## The volume per atom and minimum direct gap of crystals of space group R-3m

The table brings together 8 crystals of space group R-3m and their volume per atom and minimum direct gap, every figure the result of a calculation with PBEsol, run in GPAW.

| crystal | volume per atom (Å³) | minimum direct gap (eV) |
|---|---|---|
| TlPF6 | 15.09 | 6.206 |
| LuTlS2 | 23.96 | 2.254 |
| Zr3Sn3N8 | 13.28 | 1.776 |
| BaPbS2 | 28.79 | 1.674 |
| K4TaInCl12 | 28.00 | 1.667 |
| LuTlSe2 | 26.72 | 1.586 |
| LuTlTe2 | 31.83 | 1.225 |
| BaHgTe2 | 34.46 | 0.243 |

Of all the crystals here, TlPF6 has the largest minimum direct gap, at 6.206 eV, and BaHgTe2 the smallest minimum direct gap, at 0.243 eV. On the whole, crystals with a larger volume per atom have a smaller minimum direct gap, though the rule is not strict. The comparison of BaPbS2 with LuTlSe2 goes against the trend. With 28.79 Å³ to 26.72 Å³, BaPbS2 has the larger volume per atom, but with 1.674 eV to 1.586 eV, its minimum direct gap is the larger of the two. Where only one element changes, going down a group of the periodic table, the minimum direct gap drops each time (LuTlS2 2.254 eV, LuTlSe2 1.586 eV, LuTlTe2 1.225 eV).